# Defect formation energy and density of states near the Fermi level of point defects in crystals that contain titanium

Listed below are 19 point defects in crystals that contain titanium with their defect formation energy and density of states near the Fermi level, as calculated with PBEsol in the unnamed code.

```
crystal	crystal structure	defect	defect formation energy (eV)	DOS within 0.4 eV of the Fermi level (states/eV per atom)
HfTi2WO8	Pmm2	O vacancy (next to 1 Hf and 2 Ti), cell of 23 atoms	5.69	0.21
Ti2N	I4_1/amd	N vacancy, cell of 29 atoms	4.88	0.58
TiNb2MoSi8	C222	Nb vacancy, cell of 23 atoms	3.20	0.35
TiW	P2_1/m	Ti vacancy, cell of 31 atoms	3.04	1.22
Hf2TiC3	I4/mmm	C interstitial, cell of 31 atoms	2.68	0.19
Ti7NbN8	C2/m	N vacancy (site 3 of 4), cell of 31 atoms	2.59	0.42
TiNbAl2Ru4	R-3m	Ru-on-Al antisite, cell of 32 atoms	2.50	0.42
ZrTiSi4	Amm2	Si vacancy (site 4 of 4), cell of 29 atoms	1.77	0.30
TiAl2Ag	P4/mmm	Al vacancy, cell of 31 atoms	1.70	0.52
TiWSi3C5	P3m1	C vacancy (next to 3 Si and 1 W), cell of 39 atoms	1.33	0.28
TiSi2	Cmcm	H interstitial, cell of 31 atoms	1.02	0.30
Ti3Co3SiGe2	P-6	C interstitial, cell of 28 atoms	0.80	0.71
ZrTiCoSi2	I-4m2	Si-on-Ti antisite, cell of 25 atoms	0.78	0.80
Ti5Ga4	P6_3/mcm	Ti vacancy (11-fold site), cell of 35 atoms	0.74	1.00
Ti2WMoH2	Cm	B interstitial, cell of 25 atoms	0.55	0.53
TiAl5Co	P4/mmm	Co-on-Al antisite (11-fold site), cell of 28 atoms	0.46	0.48
ZrHfTi4N6	C2/m	Hf-on-Ti antisite (site 1 of 2), cell of 24 atoms	0.17	0.36
TiNbAl6	C2/m	H interstitial, cell of 25 atoms	0.04	0.26
Ti6Al5Ga	C2/m	Ga-on-Al antisite (site 1 of 3), cell of 36 atoms	-0.23	0.84
```

No clear relation between the density of states near the Fermi level and the defect formation energy appeared in this table. The energies listed were for neutral defects, where atoms were exchanged with the pure elements.